This brief records the formation energy and volume per atom calculated for 12 crystals that contain indium. All values came from r2SCAN calculations run in the unnamed plane-wave code.

```json
[
  {"crystal": "Al2GaInN4 (P-42m)", "formation energy (eV/atom)": -0.93, "volume per atom (Å³)": 11.823},
  {"crystal": "Ga2InN3 (C222)", "formation energy (eV/atom)": -0.41, "volume per atom (Å³)": 12.673},
  {"crystal": "InNiCu (P3m1)", "formation energy (eV/atom)": 0.21, "volume per atom (Å³)": 14.853},
  {"crystal": "LiIn2Rh (Heusler)", "formation energy (eV/atom)": -0.50, "volume per atom (Å³)": 16.882},
  {"crystal": "InAu4Sn2Sb (I4/mmm)", "formation energy (eV/atom)": -0.10, "volume per atom (Å³)": 23.007},
  {"crystal": "Ba3In2Se3O3 (Imm2)", "formation energy (eV/atom)": -1.82, "volume per atom (Å³)": 25.479},
  {"crystal": "InP (wurtzite)", "formation energy (eV/atom)": -0.37, "volume per atom (Å³)": 25.759},
  {"crystal": "GaIn5As3P3 (P31m)", "formation energy (eV/atom)": -0.38, "volume per atom (Å³)": 26.061},
  {"crystal": "AlGaIn4As6 (P3m1)", "formation energy (eV/atom)": -0.41, "volume per atom (Å³)": 26.570},
  {"crystal": "In4SbAsP2 (Pm)", "formation energy (eV/atom)": -0.30, "volume per atom (Å³)": 28.731},
  {"crystal": "Ga2InBi2P (P3m1)", "formation energy (eV/atom)": -0.04, "volume per atom (Å³)": 29.878},
  {"crystal": "Cs2InAgBr3Cl3 (Cmcm)", "formation energy (eV/atom)": -1.56, "volume per atom (Å³)": 31.858}
]
```

Of all entries, Cs2InAgBr3Cl3 gave the largest volume per atom (31.858 Å³) and Al2GaInN4 the smallest (11.823 Å³). Across the entries, the formation energy and the volume per atom varied without a clear pattern between them. The 4 crystals that contain phosphorus had a mean volume per atom of 27.607 Å³. The others had a mean of 20.393 Å³.